Values of minimum direct gaps for 15 crystals of space group R3m that contain selenium are given below. They were calculated with Quantum ESPRESSO 7.5 at the PBE level. All structures had first been relaxed using PBEsol. The atomic mass column is taken from the formula. It was not calculated.

```
crystal       minimum direct gap (eV)  mean atomic mass (u)
Na2Li2SeO                        1.70                  25.8
Mg5Se2S3                         2.69                  37.6
Mg2SeS                           2.74                  39.9
Zn3Be2SeS4                       2.83                  42.1
Zn5SeS4                          1.67                  53.4
MgZn4Se5                         1.45                  68.1
YAgSeO                           0.41                  72.9
NaAsTeSe                         1.24                  76.1
Cd2SeS                           0.69                  84.0
Zn2TeSe                          0.60                  84.3
AuSbSeS                          1.44                 107.4
NaBiTeSe                         1.41                 109.6
Tl3AsSe3                         0.36                 132.1
Pb2TeSe                          1.13                 155.2
Hg6Pb2Te6SeS                     0.61                 155.9
```

Of all crystals listed, Zn3Be2SeS4 has the largest minimum direct gap (2.83 eV) and Tl3AsSe3 the smallest (0.36 eV). The mean atomic mass and the minimum direct gap tend to move in opposite directions in this table. NaBiTeSe and YAgSeO go against this tendency. NaBiTeSe has the higher mean atomic mass of the two (109.6 u against 72.9 u). Yet its minimum direct gap is larger: 1.41 eV against 0.41 eV.